**Computed densities of states near the Fermi level of selected crystals of space group R-3m**

The calculations used PBE as implemented in Quantum ESPRESSO 7.5. They were carried out for 12 crystals of space group R-3m. The table gives the resulting densities of states near the Fermi level. Each crystal structure was first relaxed with PBEsol. The present values were calculated afterwards. Mean atomic masses come from the formulas alone. No calculation was needed for them.

\begin{tabular}{lrr}
\hline
crystal & DOS within 0.2 eV of the Fermi level (states/eV per atom) & mean atomic mass (u) \\
\hline
NiRu & 1.327 & 79.88 \\
NiIrW4 & 0.914 & 164.38 \\
CoNiMo2Si2 & 0.660 & 60.95 \\
Cu2PI & 0.535 & 71.24 \\
NiCu2Ag & 0.530 & 73.41 \\
TiCrC2 & 0.474 & 30.97 \\
W4Mo & 0.454 & 166.26 \\
Sr2Zn4InTl & 0.348 & 94.50 \\
Al2NiCu5 & 0.319 & 53.80 \\
Zr4CN3 & 0.297 & 52.37 \\
Zn3In2 & 0.282 & 85.16 \\
Hf4WSi5 & 0.276 & 103.82 \\
\hline
\end{tabular}

The mean atomic mass and the density of states near the Fermi level show no clear relation in this table.